**Calculated isotopically pure lattice thermal conductivity at 300 K, density, formation energy and mean nearest-neighbour distance for crystals that contain arsenic**

This table records the isotopically pure lattice thermal conductivity at 300 K, density, formation energy and mean nearest-neighbour distance obtained for 11 crystals that contain arsenic. All values were calculated with r2SCAN in the unnamed plane-wave code.

| crystal | lattice thermal conductivity at 300 K, single isotopes (W/(m K)) | density (g/cm³) | formation energy (eV/atom) | mean nearest-neighbour distance (Å) |
|---|---|---|---|---|
| Al4SbAsP2 (I-42m) | 40.21 | 3.291 | -0.5540 | 2.4412 |
| Al6SbAs4P (P3m1) | 39.05 | 3.619 | -0.5525 | 2.4592 |
| Al5InAs6 (C222) | 30.26 | 4.082 | -0.5874 | 2.4726 |
| Al3GaIn2As6 (P3m1) | 20.58 | 4.658 | -0.4884 | 2.4871 |
| Al2Ga2InAs5 (Imm2) | 21.00 | 4.750 | -0.5005 | 2.4779 |
| AlGa3Sb2As2 (Cmm2) | 26.20 | 5.061 | -0.3346 | 2.5282 |
| Ga6SbAs4P (P3m1) | 24.09 | 5.173 | -0.3879 | 2.4517 |
| In7As6P (R3m) | 22.02 | 5.422 | -0.3844 | 2.6249 |
| In6SbAs4P (P3m1) | 13.48 | 5.424 | -0.3336 | 2.6436 |
| In4Sb3As (Amm2) | 11.40 | 5.571 | -0.2607 | 2.7475 |
| In2SbAs (I-42d) | 12.73 | 5.582 | -0.3071 | 2.7022 |

The highest isotopically pure lattice thermal conductivity at 300 K was found for Al4SbAsP2, at 40.21 W/(m K). The lowest isotopically pure lattice thermal conductivity at 300 K belonged to In4Sb3As, at 11.40 W/(m K). Crystals with a higher isotopically pure lattice thermal conductivity at 300 K mostly had a smaller mean nearest-neighbour distance. One exception was Al5InAs6: its isotopically pure lattice thermal conductivity at 300 K was higher than that of Ga6SbAs4P (30.26 W/(m K) against 24.09 W/(m K)), yet its mean nearest-neighbour distance was larger (2.4726 Å against 2.4517 Å).

Some of these crystals exist only on paper, and calculations of this kind did not establish whether all of them can be made.